Below are the shear modulus and volume per atom of 8 crystals that contain sulfur. All values come from SevenNet-0 calculations run in SevenNet.

```
crystal           shear modulus (GPa)  volume per atom (Å³)
FeSO4F (C2/c)                   28.20                12.456
Li6Hf2S7 (C2/c)                 24.61                18.487
AlGaCdS4 (P2)                   19.66                23.512
Zr3HfS8 (I-42m)                 18.53                20.703
MgCd4HgS6 (Cm)                  15.07                25.885
NaAgS (Pnma)                    10.50                23.755
ZnHgTeS (R3m)                    8.70                28.208
LiCuAgTeS3I (P1)                 6.17                24.858
```

The largest and smallest values of shear modulus are found for FeSO4F (28.20 GPa) and LiCuAgTeS3I (6.17 GPa) respectively. Crystals with a higher shear modulus tend to have a smaller volume per atom, though not without exception. One exception is AlGaCdS4 compared with Zr3HfS8. Its shear modulus of 19.66 GPa exceeds the 18.53 GPa of Zr3HfS8, while its volume per atom of 23.512 Å³ is larger than the 20.703 Å³ of Zr3HfS8. Not every crystal here is known to be makeable. Some exist only on paper, and calculations of this kind do not settle the question.